Using the unnamed code and HSE06, we calculated the shear modulus, transverse speed of sound and density for 15 crystals of three elements, and the table shows the results. The average atomic mass comes from the chemical formula rather than from the calculations.

| crystal | structure | shear modulus (GPa) | mean atomic mass (u) | transverse speed of sound (km/s) | density (g/cm³) |
|---|---|---|---|---|---|
| InCuSn | half-Heusler | 24.88 | 99.03 | 1.8 | 7.552 |
| Mg6Te5Se | C2/m | 34.76 | 71.90 | 2.7 | 4.754 |
| PdPtSi2 | Pmn2_1 | 79.13 | 89.42 | 2.8 | 10.052 |
| NiPtSi2 | Pmn2_1 | 81.72 | 77.49 | 2.9 | 9.560 |
| Al4GaIr5 | P4/mmm | 125.09 | 113.88 | 3.0 | 14.116 |
| HfMoSi | P-62m | 92.41 | 100.84 | 3.0 | 10.226 |
| InWO4 | Cmmm | 91.13 | 60.44 | 3.3 | 8.406 |
| MgZnO2 | P3m1 | 49.34 | 30.42 | 3.4 | 4.255 |
| ZrNiGe | half-Heusler | 90.83 | 74.18 | 3.5 | 7.412 |
| Ta2Al3Ni | P6_3/mmc | 130.09 | 83.59 | 3.7 | 9.514 |
| V3WSi2 | Fmm2 | 120.56 | 65.47 | 3.8 | 8.163 |
| TaMoN2 | Pmma | 204.52 | 76.23 | 4.1 | 12.466 |
| ZrHfAl4 | F-43m | 102.83 | 62.94 | 4.1 | 6.013 |
| ZrTa3C4 | Pmmm | 234.16 | 85.26 | 4.3 | 12.415 |
| Ti3AlC | Pm-3m | 118.51 | 36.52 | 5.3 | 4.255 |

There is a clear tendency here for a higher shear modulus to come with a higher transverse speed of sound. Compare Al4GaIr5 with ZrNiGe. Al4GaIr5 has a higher shear modulus, 125.09 GPa against 90.83 GPa, and still its transverse speed of sound, at 3.0 km/s, is lower than that of ZrNiGe, at 3.5 km/s. The comparison of Ta2Al3Ni with Ti3AlC also goes against the trend. The shear modulus of Ta2Al3Ni is higher (130.09 GPa versus 118.51 GPa), while its transverse speed of sound (3.7 km/s) is lower than that of Ti3AlC (5.3 km/s).